We begin with a table of 14 point defects in crystals that contain magnesium and their defect formation energy, maximum shift of a host atom, gap between filled and empty levels and outward shift of the neighbours. The values come from calculations with PBEsol, carried out in VASP.

```
crystal     crystal structure                                               defect  defect formation energy (eV)  max. shift of a host atom (Å)  gap between filled and empty levels (eV)  mean outward shift of neighbours (Å)
MgZn3Se2S2               Amm2                          S vacancy, cell of 31 atoms                         3.696                           0.65                                     1.838                                 -0.19
MgZn5Se6                 Pmm2           Zn vacancy (site 2 of 3), cell of 23 atoms                         3.315                           0.26                                     0.000                                 -0.15
MgSiP2                  I-42d                          P vacancy, cell of 31 atoms                         2.899                           0.38                                     0.000                                 -0.13
MgGeN2                    R3m                  Ge-on-Mg antisite, cell of 28 atoms                         2.091                           0.15                                     0.000                                 -0.13
MgZnO2                   R-3m                          O vacancy, cell of 27 atoms                         5.177                           0.24                                     2.459                                 -0.07
Mg3Zn2O5                 C2/m  O vacancy (next to 2 Mg and 4 Zn), cell of 29 atoms                         4.949                           0.14                                     1.982                                 -0.07
Mg3FeF8                  Cmmm            F vacancy (site 3 of 3), cell of 23 atoms                         5.827                           0.29                                     0.021                                 -0.05
MgZn3O4                 Pm-3m                  Mg-on-Zn antisite, cell of 32 atoms                        -2.901                           0.02                                     1.248                                 -0.02
Mg2ZnO3                  C2/m            O vacancy (site 2 of 4), cell of 23 atoms                         6.020                           0.45                                     1.743                                 -0.02
MgZnSn2O6                  R3            O vacancy (site 1 of 2), cell of 39 atoms                         4.027                           0.26                                     1.514                                  0.03
MgSnN2                    R3m  N vacancy (next to 3 Mg and 1 Sn), cell of 27 atoms                         0.770                           0.24                                     0.000                                  0.13
Mg3ZnO4                  C2/m           Mg vacancy (site 1 of 2), cell of 31 atoms                         7.567                           0.19                                     0.000                                  0.15
MgSc2O4                spinel                         Mg vacancy, cell of 27 atoms                         9.164                           0.18                                     0.000                                  0.18
Mg3CdF8                  Cmmm           F vacancy (next to 3 Mg), cell of 23 atoms                         6.322                           0.29                                     0.000                                  0.26
```

In this table the maximum shift of a host atom and the outward shift of the neighbours show no clear relation to each other.